Below are the maximum shift of a host atom and maximum atomic spin moment of 10 point defects in crystals that contain sulfur. None of these numbers are measured. They come from PBE+D3(BJ) calculations done in VASP.

```
crystal   crystal structure                                                                        defect  max. shift of a host atom (Å)  max. spin moment of an atom (μB)
VWS4                  P-6m2                                              H interstitial, cell of 25 atoms                          0.049                             0.118
VWSe2S2               P-6m2                                                   W vacancy, cell of 23 atoms                          0.049                             0.595
VMoTe2S2               P3m1                                              H interstitial, cell of 25 atoms                          0.074                             0.553
HfSeS                  P3m1                                   Hf vacancy (next to 6 Se), cell of 35 atoms                          0.091                             0.188
HfS2              CdI2 type      H interstitial, +3% biaxial strain in the (0001) plane, cell of 28 atoms                          0.141                             0.077
Sb2S3                  R-3m  S-on-Sb antisite, +1.5% biaxial strain in the (0001) plane, cell of 35 atoms                          0.153                             0.136
VMoSe2S2              P-6m2                                              H interstitial, cell of 25 atoms                          0.205                             0.003
NbWTeS3                P3m1                                             Cu interstitial, cell of 25 atoms                          0.271                             0.000
NbVS4                 P-6m2                                     S vacancy (next to 3 V), cell of 23 atoms                          0.609                             0.001
Al2SeS                  R3m                                             Al interstitial, cell of 29 atoms                          2.624                             0.020
```

In most cases, a crystal whose maximum atomic spin moment is larger has a maximum shift of a host atom that is smaller. An example that does not fit is the Hf vacancy in HfSeS against the H interstitial in VWS4: 0.188 μB against 0.118 μB in maximum atomic spin moment, but 0.091 Å against 0.049 Å in maximum shift of a host atom, so the maximum shift of a host atom of the Hf vacancy in HfSeS is larger. The W vacancy in VWSe2S2 has the largest maximum atomic spin moment, at 0.595 μB, while the Cu interstitial in NbWTeS3 has the smallest, at 0.000 μB.